### Transverse speed of sound, density, maximum zone-centre phonon frequency without LO shift and shear modulus of crystals that contain potassium

Here we look at 13 crystals that contain potassium. For each one, the transverse speed of sound, density, maximum zone-centre phonon frequency without LO shift and shear modulus were computed with MACE-MPA-0, using MACE 0.3.16, and the results are collected in the table.

```
crystal,transverse speed of sound (km/s),density (g/cm³),"max. phonon at Γ, no LO shift (cm⁻¹)",shear modulus (GPa)
K5Sr2P3 (Fmmm),2.36,2.333,200.75,13
K2MgO2 (Immm),2.22,2.392,457.27,12
K3I2Cl (P-3m1),1.57,2.737,161.42,7
KAs2 (cubic Laves),2.12,4.318,135.77,19
K2TaI6 (Fm-3m),1.15,4.475,149.56,6
KLiTa2S6 (Cmmm),2.81,4.577,412.72,36
KNaTaNbO6 (R3),2.68,4.877,768.49,35
KScSn2O6 (Amm2),3.48,5.004,733.27,60
K2TaVO6 (P4/mmm),4.56,5.457,752.84,114
K2TaSbO6 (Fm-3m),4.27,6.073,809.69,111
KHf2AlO6 (Fm-3m),3.29,6.129,844.10,66
KLaSn2O6 (P4/mmm),3.65,6.147,704.48,82
KSn2BiO6 (Fm-3m),3.39,7.163,820.33,83
```

Start by finding the ends of the range. K2TaVO6 has the highest transverse speed of sound in the table, 4.56 km/s, and K2TaI6 has the lowest transverse speed of sound, 1.15 km/s. As a rough rule, crystals with a higher transverse speed of sound also tend to have a higher shear modulus. Not every pair follows this rule. K5Sr2P3 has a higher transverse speed of sound than KAs2 (2.36 km/s against 2.12 km/s), yet its shear modulus is lower: 13 GPa against 19 GPa. Averaged over the 8 crystals that contain oxygen, the transverse speed of sound is 3.44 km/s, compared with 2.00 km/s for the remaining crystals.